The table below gives outward shift of the neighbours, maximum shift of a host atom and defect formation energy for 11 point defects in crystals that contain phosphorus, all calculated with PET-OMat-S using UPET 0.3.1.

| crystal | crystal structure | defect | mean outward shift of neighbours (Å) | max. shift of a host atom (Å) | defect formation energy (eV) |
|---|---|---|---|---|---|
| Al6PN5 | P3m1 | N vacancy (site 5 of 5), cell of 35 atoms | −0.021 | 0.064 | 5.13 |
| TiCu4As2P2 | P4/mmm | As-on-Ti antisite, cell of 36 atoms | 0.064 | 0.089 | 3.36 |
| Al3As2P | I-4m2 | As-on-Al antisite (next to 4 As), cell of 54 atoms | 0.113 | 0.113 | 2.07 |
| AlInP2 | R3m | In-on-Al antisite, cell of 28 atoms | 0.153 | 0.156 | 0.67 |
| Al5As4P | I-4 | As-on-Al antisite (next to 3 As and 1 P), cell of 30 atoms | 0.135 | 0.157 | 2.21 |
| Ga2In5P7 | Imm2 | Ga-on-P antisite (site 2 of 4), cell of 28 atoms | 0.084 | 0.163 | 1.98 |
| Ga3In2As3P2 | Cm | Ga vacancy (next to 2 As and 2 P), cell of 29 atoms | −0.166 | 0.202 | 3.52 |
| GaInP2 | P3m1 | P vacancy (site 1 of 6), cell of 35 atoms | −0.197 | 0.307 | 1.89 |
| Ga2PN | P3m1 | P vacancy (site 1 of 2), cell of 31 atoms | −0.112 | 0.436 | 1.55 |
| Al2Ga4PN5 | P3m1 | Ga vacancy (site 3 of 4), cell of 35 atoms | −0.306 | 0.475 | −0.50 |
| Cs4PCl | Pmc2_1 | Cl-on-P antisite, cell of 24 atoms | 0.113 | 0.736 | −2.45 |

The largest maximum shift of a host atom in the table belongs to the Cl-on-P antisite in Cs4PCl (0.736 Å), the smallest to the N vacancy in Al6PN5 (0.064 Å). Sorting by maximum shift of a host atom puts the crystals roughly, but not exactly, in order of falling defect formation energy. One exception is the Ga vacancy in Ga3In2As3P2: its maximum shift of a host atom is larger than that of the As-on-Al antisite in Al3As2P (0.202 Å against 0.113 Å), yet its defect formation energy is higher (3.52 eV against 2.07 eV). For the crystals that contain arsenic, 4 in all, the maximum shift of a host atom averages 0.140 Å. For the remaining ones it averages 0.334 Å.

Defect energies are for neutral defects, with atoms exchanged with the pure elements.